Computed longitudinal speed of sound, density, minimum optical phonon frequency and Poisson's ratio for crystals that contain nickel

Calculated with LDA in GPAW, the longitudinal speed of sound, density, minimum optical phonon frequency and Poisson's ratio of 15 crystals that contain nickel are collected in the table below.

| crystal | structure | longitudinal speed of sound (km/s) | density (g/cm³) | min. optical phonon at Γ (cm⁻¹) | Poisson's ratio |
|---|---|---|---|---|---|
| NiCu2Hg | P4/mmm | 4.52 | 12.6 | 106.5 | 0.3435 |
| HfNiGe | half-Heusler | 5.23 | 10.9 | 204.6 | 0.2645 |
| NiCu2Ag | P4/mmm | 5.08 | 10.2 | 135.2 | 0.3590 |
| Ga2NiRu | P4/mmm | 5.76 | 10.0 | 124.7 | 0.3227 |
| HfNiSi | half-Heusler | 5.68 | 9.6 | 251.8 | 0.2657 |
| TiGaNi2 | Heusler | 5.90 | 8.2 | 122.8 | 0.3670 |
| AlNiCu | Imm2 | 5.94 | 7.3 | 186.1 | 0.3599 |
| TiNiGe | half-Heusler | 6.57 | 7.0 | 253.6 | 0.2674 |
| NiAs2 | C2/c | 4.97 | 7.0 | 28.7 | 0.2672 |
| Y2Ni2SiTe | R3m | 5.17 | 6.7 | 108.0 | 0.2804 |
| Al2NiCu | P4/mmm | 6.53 | 6.2 | 154.2 | 0.3072 |
| Al2NiCu | Heusler | 6.51 | 6.2 | 145.0 | 0.3155 |
| MgNiAs | half-Heusler | 5.48 | 5.8 | 183.1 | 0.3165 |
| TiNiSi | half-Heusler | 7.71 | 5.5 | 312.3 | 0.2583 |
| MgNiP | half-Heusler | 6.40 | 4.6 | 228.0 | 0.3385 |

Where the minimum optical phonon frequency is higher, the longitudinal speed of sound is usually higher too. Compare HfNiSi and Al2NiCu (P4/mmm). Although the minimum optical phonon frequency of HfNiSi is higher (251.8 cm⁻¹ against 154.2 cm⁻¹), its longitudinal speed of sound (5.68 km/s) is lower than the 6.53 km/s of Al2NiCu (P4/mmm). Among these crystals, TiNiSi has the highest longitudinal speed of sound, at 7.71 km/s, while NiCu2Hg has the lowest, at 4.52 km/s.